### Calculated change in volume per atom, distance to the site's neighbours and substitution energy of point defects in crystals that contain gold

This page collects change in volume per atom, distance to the site's neighbours and substitution energy for 11 point defects in crystals that contain gold. All values come from PBEsol calculations in VASP.

\begin{tabular}{lrrrrr}
\hline
crystal & crystal structure & defect & change in volume (\%) & mean distance to neighbours (Å) & substitution energy (eV) \\
\hline
Au5Sn & R32 & Pb-doped, cell of 24 atoms & 0.953 & 2.9890 & 0.6 \\
Ti6AuIr & Pm-3 & Cd-doped, cell of 32 atoms & 0.768 & 2.8486 & 1.7 \\
AuSnBi & P3m1 & Sb-doped, cell of 27 atoms & -0.093 & 2.7280 & 0.0 \\
Mg5Au & R32 & Cu-doped, cell of 24 atoms & -0.186 & 3.0179 & 1.4 \\
Zr3Au & Pm-3n & Cu-doped, cell of 32 atoms & -0.447 & 3.0271 & 1.6 \\
MnAuSb & half-Heusler & Fe-doped, cell of 24 atoms & -0.486 & 2.7586 & 0.8 \\
TiAu4 & I4/m & Cu-doped, cell of 30 atoms & -0.951 & 2.8131 & 0.2 \\
Au & hcp & Ni-doped, cell of 36 atoms & -0.987 & 2.8279 & 0.3 \\
AuPt3 & Cu3Au type & Cu-doped, cell of 32 atoms & -1.010 & 2.7400 & -0.6 \\
YScGaAu & P-43m & Ti-doped, cell of 32 atoms & -1.704 & 2.7381 & 0.8 \\
InAuTe2 & R3m & As-doped, cell of 28 atoms & -1.749 & 2.4804 & 0.1 \\
\hline
\end{tabular}

For substitution energy, the values run between -0.6 eV for Cu-doped AuPt3 and 1.7 eV for Cd-doped Ti6AuIr. In most cases, a higher substitution energy goes together with a larger distance to the site's neighbours. One departure is seen for Ti-doped YScGaAu, whose substitution energy of 0.8 eV is higher than the 0.2 eV of Cu-doped TiAu4, while its distance to the site's neighbours of 2.7381 Å is smaller than the 2.8131 Å of Cu-doped TiAu4. Defect energies on this page are for neutral defects, with atoms exchanged with the pure elements.